Elastic constant C33 and refractive index for crystals of space group P3m1, as calculated

The following table holds 8 crystals of space group P3m1. For each of them the elastic constant C33 and refractive index were calculated with PBE, and the program used was the unnamed code.

| crystal | C33 (GPa) | long-wavelength refractive index |
|---|---|---|
| ScAlP2 | 104.07 | 2.96 |
| YAlP2 | 104.07 | 2.93 |
| MgZnSe2 | 89.42 | 2.43 |
| Mg3Te2Se | 63.15 | 2.30 |
| MgCdS2 | 86.07 | 2.22 |
| AlBN2 | 656.17 | 2.19 |
| MgZnO2 | 169.34 | 1.95 |
| RbTlSnF6 | 24.96 | 1.57 |

If we sort the crystals by refractive index, their elastic constant C33 follows no clear pattern.